Table: minimum direct gaps of crystals with the wurtzite structure

Below are 14 crystals with the wurtzite structure. Their minimum direct gaps come from calculations with revPBE, run in FLEUR MaX-R8.1. The atomic positions and cell shapes had already been relaxed with PBEsol. The present calculations start from those structures. The mean atomic mass is not a calculated result. It follows directly from the formula of each crystal.

```
crystal  mean atomic mass (u)  minimum direct gap (eV)
SiGe                    50.36                    0.506
ZnSe                    72.18                    1.515
GaAs                    72.32                    0.484
AlN                     20.49                    4.208
CdTe                   120.00                    0.905
ZnO                     40.69                    0.890
ZnTe                    96.49                    1.468
AlSb                    74.37                    1.080
AlAs                    50.95                    1.853
AlP                     28.98                    2.490
GaN                     41.87                    1.992
GaP                     50.35                    1.465
BN                      12.41                    8.347
MgO                     20.15                    3.608
```

The minimum direct gap and the mean atomic mass tend to move in opposite directions. A crystal with a larger minimum direct gap usually has a lower mean atomic mass. ZnSe and ZnO go against this tendency. ZnSe has the larger minimum direct gap of the two (1.515 eV and 0.890 eV), but its mean atomic mass of 72.18 u is higher than that of ZnO, which is 40.69 u. The same kind of exception appears for ZnTe and SiGe. Although ZnTe has the larger minimum direct gap of the two (1.468 eV against 0.506 eV), its mean atomic mass of 96.49 u is higher than that of SiGe, which is 50.36 u.